For 17 gallium-doped crystals, change in volume per atom and substitution energy were calculated with PET-MAD-S 1.6 in UPET. The table sums up what came out.

```json
[
  {"crystal": "SiGeO4", "crystal structure": "P-42_1m", "defect": "Ga-doped, cell of 24 atoms", "change in volume (%)": 1.459, "substitution energy (eV)": 1.36},
  {"crystal": "PtTe2", "crystal structure": "CdI2 type", "defect": "Ga-doped, cell of 27 atoms", "change in volume (%)": 1.056, "substitution energy (eV)": 0.76},
  {"crystal": "Si11Ge", "crystal structure": "C2", "defect": "Ga-doped, cell of 36 atoms", "change in volume (%)": 0.526, "substitution energy (eV)": 0.24},
  {"crystal": "Cu2ZnSnS4", "crystal structure": "I-4", "defect": "Ga-doped, cell of 32 atoms", "change in volume (%)": 0.360, "substitution energy (eV)": 0.63},
  {"crystal": "CoPtSi2", "crystal structure": "Pmn2_1", "defect": "Ga-doped, cell of 32 atoms", "change in volume (%)": 0.202, "substitution energy (eV)": 2.46},
  {"crystal": "Al2PN", "crystal structure": "R3m", "defect": "Ga-doped, cell of 52 atoms", "change in volume (%)": 0.050, "substitution energy (eV)": 0.78},
  {"crystal": "Al2Cu", "crystal structure": "P-3m1", "defect": "Ga-doped, cell of 27 atoms", "change in volume (%)": 0.041, "substitution energy (eV)": 0.16},
  {"crystal": "NbAl12", "crystal structure": "Im-3", "defect": "Ga-doped, cell of 26 atoms", "change in volume (%)": 0.003, "substitution energy (eV)": 0.01},
  {"crystal": "Si6GeC", "crystal structure": "R3", "defect": "Ga-doped, cell of 32 atoms", "change in volume (%)": -0.060, "substitution energy (eV)": -0.04},
  {"crystal": "AuPd", "crystal structure": "P4/nmm", "defect": "Ga-doped, cell of 32 atoms", "change in volume (%)": -0.102, "substitution energy (eV)": -1.69},
  {"crystal": "GeSn7", "crystal structure": "P-43m", "defect": "Ga-doped, cell of 32 atoms", "change in volume (%)": -0.188, "substitution energy (eV)": -0.09},
  {"crystal": "ZnCdHgTe3", "crystal structure": "P3m1", "defect": "Ga-doped, −2.4% biaxial strain in the (0001) plane, cell of 24 atoms", "change in volume (%)": -0.582, "substitution energy (eV)": -0.48},
  {"crystal": "HgCdSe2", "crystal structure": "P3m1", "defect": "Ga-doped, cell of 36 atoms", "change in volume (%)": -0.940, "substitution energy (eV)": 0.07},
  {"crystal": "Ta6SnPb", "crystal structure": "Pm-3", "defect": "Ga-doped, cell of 32 atoms", "change in volume (%)": -1.311, "substitution energy (eV)": -1.42},
  {"crystal": "Sc3InN4", "crystal structure": "Pmmm", "defect": "Ga-doped, cell of 32 atoms", "change in volume (%)": -1.616, "substitution energy (eV)": -0.28},
  {"crystal": "SiSn2C", "crystal structure": "P-4m2", "defect": "Ga-doped, cell of 32 atoms", "change in volume (%)": -1.755, "substitution energy (eV)": -0.42},
  {"crystal": "Si3Ge2SnC2", "crystal structure": "P3m1", "defect": "Ga-doped, cell of 32 atoms", "change in volume (%)": -1.891, "substitution energy (eV)": -0.73}
]
```

In most cases a higher substitution energy goes along with a larger change in volume per atom. Ga-doped Sc3InN4 and Ga-doped AuPd are a case where it does not hold. Ga-doped Sc3InN4 has -0.28 eV for substitution energy and Ga-doped AuPd has -1.69 eV, yet the change in volume per atom of Ga-doped Sc3InN4 is smaller, at -1.616 % against -0.102 %. Of all the crystals listed, Ga-doped CoPtSi2 has the highest substitution energy (2.46 eV) and Ga-doped AuPd the lowest (-1.69 eV).

We treat the defects as neutral and take the pure elements as the source and sink for exchanged atoms.